Below are PET-OMat-S values of volume per atom, Young's modulus and elastic constant C44 for 11 crystals of space group P4/mmm, all calculated with UPET 0.3.1.

| crystal | volume per atom (Å³) | Young's modulus (GPa) | C44 (GPa) |
|---|---|---|---|
| TiAlCN | 9.60 | 362.1 | 142 |
| Mn2Cr2C | 10.65 | 313.5 | 99 |
| TiTaNb2N4 | 10.68 | 263.1 | 51 |
| Al4CoNiCu2 | 12.50 | 155.9 | 106 |
| K2ZrMoO6 | 13.62 | 227.1 | 73 |
| TaCo2Ag | 13.66 | 240.9 | 122 |
| Ga2IrRu | 14.03 | 228.7 | 80 |
| Y3InN4 | 14.39 | 249.4 | 103 |
| TiTa2Ru3 | 15.50 | 196.2 | 75 |
| IrRuSi4 | 15.55 | 127.3 | 53 |
| Sr6SbPN2 | 27.36 | 90.3 | 34 |

Values of volume per atom range from 9.60 Å³ for TiAlCN to 27.36 Å³ for Sr6SbPN2. A higher Young's modulus mostly goes with a smaller volume per atom, though not in every case. Y3InN4 runs against this trend: its Young's modulus is higher than that of Al4CoNiCu2 (249.4 GPa against 155.9 GPa), yet its volume per atom is larger (14.39 Å³ against 12.50 Å³).